Calculations with PBEsol in the unnamed plane-wave code were carried out for 9 silicon vacancies, and the resulting density of states near the Fermi level, outward shift of the neighbours and defect formation energy are collected in the table.

<table>
<tr><th>crystal</th><th>crystal structure</th><th>defect</th><th>DOS within 0.4 eV of the Fermi level (states/eV per atom)</th><th>mean outward shift of neighbours (Å)</th><th>defect formation energy (eV)</th></tr>
<tr><td>NbSi3C4</td><td>P3m1</td><td>Si vacancy (site 3 of 3), cell of 31 atoms</td><td>0.286</td><td>0.295</td><td>6.20</td></tr>
<tr><td>La2CuIr4Si3</td><td>P-4m2</td><td>Si vacancy (4-fold site), cell of 29 atoms</td><td>0.423</td><td>0.143</td><td>2.58</td></tr>
<tr><td>CoNi2Si6</td><td>Immm</td><td>Si vacancy (next to 2 Co and 2 Ni), cell of 35 atoms</td><td>0.222</td><td>0.002</td><td>2.05</td></tr>
<tr><td>CoNi3Si8</td><td>Cmmm</td><td>Si vacancy (next to 2 Co, 2 Ni and 6 Si), cell of 23 atoms</td><td>0.265</td><td>−0.007</td><td>1.88</td></tr>
<tr><td>CoNiSi4</td><td>C2/m</td><td>Si vacancy (site 2 of 4), cell of 35 atoms</td><td>0.268</td><td>−0.007</td><td>2.44</td></tr>
<tr><td>ZrHfTi2Si8</td><td>Amm2</td><td>Si vacancy (site 6 of 6), cell of 35 atoms</td><td>0.286</td><td>−0.027</td><td>1.68</td></tr>
<tr><td>HfTiSi4</td><td>C2/m</td><td>Si vacancy (next to 2 Hf, 2 Si and 4 Ti), cell of 35 atoms</td><td>0.269</td><td>−0.060</td><td>0.96</td></tr>
<tr><td>BaMg2Zn2Si3</td><td>P-4m2</td><td>Si vacancy (5-fold site), cell of 31 atoms</td><td>0.219</td><td>−0.129</td><td>1.29</td></tr>
<tr><td>Si4Sn3C3</td><td>R3m</td><td>Si vacancy (next to 3 Si), cell of 29 atoms</td><td>0.247</td><td>−0.497</td><td>0.94</td></tr>
</table>

In terms of defect formation energy, the Si vacancy in NbSi3C4 comes out on top with 6.20 eV, and the Si vacancy in Si4Sn3C3 at the bottom with 0.94 eV. A larger outward shift of the neighbours mostly goes together with a higher defect formation energy in this table. A counterexample is given by the Si vacancy in CoNi2Si6 and the Si vacancy in CoNiSi4. Although the Si vacancy in CoNi2Si6 has the larger outward shift of the neighbours (0.002 Å against −0.007 Å), a lower defect formation energy is obtained for it (2.05 eV against 2.44 eV). Only neutral defects are considered. Their energies are for atoms exchanged with the pure elements.